The table below lists the minimum optical phonon frequency, maximum zone-centre phonon frequency without LO shift and formation energy of 10 crystals of space group P3m1 that contain tin, all calculated with PET-OMat-S in UPET.

```json
[
  {"crystal": "CdSn2Te2Se", "min. optical phonon at Γ (cm⁻¹)": 41.70, "max. phonon at Γ, no LO shift (cm⁻¹)": 144, "formation energy (eV/atom)": -0.34},
  {"crystal": "InAgAu4Sn6", "min. optical phonon at Γ (cm⁻¹)": 21.88, "max. phonon at Γ, no LO shift (cm⁻¹)": 152, "formation energy (eV/atom)": -0.11},
  {"crystal": "Nb2GeSn", "min. optical phonon at Γ (cm⁻¹)": -31.86, "max. phonon at Γ, no LO shift (cm⁻¹)": 219, "formation energy (eV/atom)": 0.25},
  {"crystal": "SiSn3", "min. optical phonon at Γ (cm⁻¹)": 36.56, "max. phonon at Γ, no LO shift (cm⁻¹)": 310, "formation energy (eV/atom)": 0.12},
  {"crystal": "SiSn", "min. optical phonon at Γ (cm⁻¹)": 40.64, "max. phonon at Γ, no LO shift (cm⁻¹)": 336, "formation energy (eV/atom)": 0.17},
  {"crystal": "Ge5Sn2C", "min. optical phonon at Γ (cm⁻¹)": 37.64, "max. phonon at Γ, no LO shift (cm⁻¹)": 509, "formation energy (eV/atom)": 0.46},
  {"crystal": "NbSnPbC", "min. optical phonon at Γ (cm⁻¹)": 50.12, "max. phonon at Γ, no LO shift (cm⁻¹)": 626, "formation energy (eV/atom)": 0.66},
  {"crystal": "Hf3Ge2SnC2", "min. optical phonon at Γ (cm⁻¹)": -25.99, "max. phonon at Γ, no LO shift (cm⁻¹)": 664, "formation energy (eV/atom)": -0.06},
  {"crystal": "VSiSnC", "min. optical phonon at Γ (cm⁻¹)": 79.68, "max. phonon at Γ, no LO shift (cm⁻¹)": 803, "formation energy (eV/atom)": 0.75},
  {"crystal": "TiSiSnC", "min. optical phonon at Γ (cm⁻¹)": 67.13, "max. phonon at Γ, no LO shift (cm⁻¹)": 820, "formation energy (eV/atom)": 0.56}
]
```

Broadly, the crystals with a higher formation energy are the ones with a higher maximum zone-centre phonon frequency without LO shift, though there are exceptions. It doesn't hold for Nb2GeSn and Hf3Ge2SnC2. With 0.25 eV/atom against -0.06 eV/atom, Nb2GeSn has the higher formation energy of the two, yet its maximum zone-centre phonon frequency without LO shift (219 cm⁻¹) is lower than that of Hf3Ge2SnC2 (664 cm⁻¹). One thing to keep in mind with these phonon frequencies: the negative ones stand for imaginary frequencies, which point to the structure being unstable in this form.